# Densities of states near the Fermi level across a set of crystals that contain vanadium

The workflow computed densities of states near the Fermi level for 9 crystals that contain vanadium. It used vdW-DF as the method and SIESTA 5.4.2 as the program. The results are collected in the following table. Structure relaxation was done in a separate step with r2SCAN. The mean atomic mass is not a calculated result. It follows directly from the chemical formula.

```
crystal  structure  mean atomic mass (u)  DOS within 0.2 eV of the Fermi level (states/eV per atom)
VP2           C2/m                 37.63                                                       0.14
VW2Si6        Immm                 65.24                                                       0.30
TaNbVC3       P3m1                 60.14                                                       0.42
TiVC2         R-3m                 30.71                                                       0.43
HfVO4         R-3m                 48.90                                                       0.51
V2InC     P6_3/mmc                 57.18                                                       0.65
VNiO3         Cmcm                 31.53                                                       0.70
V2O3          R-3c                 29.98                                                       0.79
VSe        WC type                 64.96                                                       0.93
```

The density of states near the Fermi level is highest for VSe (0.93 states/eV per atom) and lowest for VP2 (0.14 states/eV per atom). The density of states near the Fermi level does not follow the mean atomic mass in any clear way here. For VW2Si6 the mean atomic mass is 65.24 u, and for VSe it is 64.96 u. These are close. The density of states near the Fermi level is 0.30 states/eV per atom and 0.93 states/eV per atom, which is a clear difference.